Here you'll find 14 crystals that contain zirconium. For each, the effective hole mass, effective electron mass and minimum direct gap were calculated with r2SCAN in GPAW.

| crystal | structure | hole mass (mₑ) | electron mass (mₑ) | minimum direct gap (eV) |
|---|---|---|---|---|
| ZrSi2GeO8 | Cm | 2.58 | 0.61 | 4.857 |
| ZrHf3O8 | Immm | 1.95 | 0.87 | 4.325 |
| ZrHfTi2O8 | Cm | 1.81 | 0.94 | 3.413 |
| Zr2SiSnO8 | Imm2 | 1.74 | 0.58 | 3.133 |
| Zr3SiO8 | Immm | 1.73 | 1.30 | 3.119 |
| ZrHfSi2O8 | Immm | 1.70 | 0.60 | 2.221 |
| ZrAl2O5 | Cmcm | 1.18 | 1.48 | 5.466 |
| ZrHfSn2S8 | C2/m | 0.73 | 0.25 | 0.739 |
| ZrZnCu2Se3S | P1 | 0.68 | 0.60 | 1.386 |
| ZrHfPb2O6 | I4mm | 0.59 | 0.33 | 3.031 |
| Sr3Zr2PbO9 | P4/mmm | 0.59 | 0.38 | 2.321 |
| ZrTiPb2O6 | Amm2 | 0.56 | 0.97 | 3.115 |
| ZrTiPb2O6 | Fm-3m | 0.47 | 0.79 | 2.889 |
| Zr3HfS8 | P-4m2 | 0.43 | 0.24 | 1.192 |

- The minimum direct gap ranges from 0.739 eV for ZrHfSn2S8 up to 5.466 eV for ZrAl2O5.
- In most cases, the crystals with a larger effective electron mass also show a larger minimum direct gap.
- Zr3SiO8 doesn't follow this tendency: its effective electron mass is larger than that of ZrSi2GeO8 (1.30 mₑ against 0.61 mₑ), yet its minimum direct gap is smaller (3.119 eV against 4.857 eV).